### Effective hole mass and formation energy for a set of crystals of space group Cmm2

Here are calculated values for 7 crystals of space group Cmm2, covering effective hole mass and formation energy, obtained with PBEsol using GPAW 26.7.0.

```
crystal       hole mass (mₑ)  formation energy (eV/atom)
ZnIn2Se2S2              0.30                      -0.608
Mg3Zn2Hg3Se8            0.21                      -0.694
Li3TaTe2Se2             1.12                      -0.778
Mg5Cd3S8                0.58                      -1.129
SiGe2SnO8               1.35                      -1.942
V2MoO8                  1.94                      -2.122
HfSiSn2O8               1.66                      -2.355
```

The effective hole mass is largest for V2MoO8, at 1.94 mₑ, and smallest for Mg3Zn2Hg3Se8, at 0.21 mₑ. There is a general tendency for the effective hole mass to be smaller where the formation energy is higher, with some exceptions. One pair that goes against the trend is ZnIn2Se2S2 and Mg3Zn2Hg3Se8. The formation energy is -0.608 eV/atom for ZnIn2Se2S2 and -0.694 eV/atom for Mg3Zn2Hg3Se8, while the effective hole mass is 0.30 mₑ and 0.21 mₑ, so the effective hole mass of ZnIn2Se2S2 is larger despite its higher formation energy. The mean effective hole mass is 1.65 mₑ over the 3 crystals that contain oxygen and 0.55 mₑ over the others.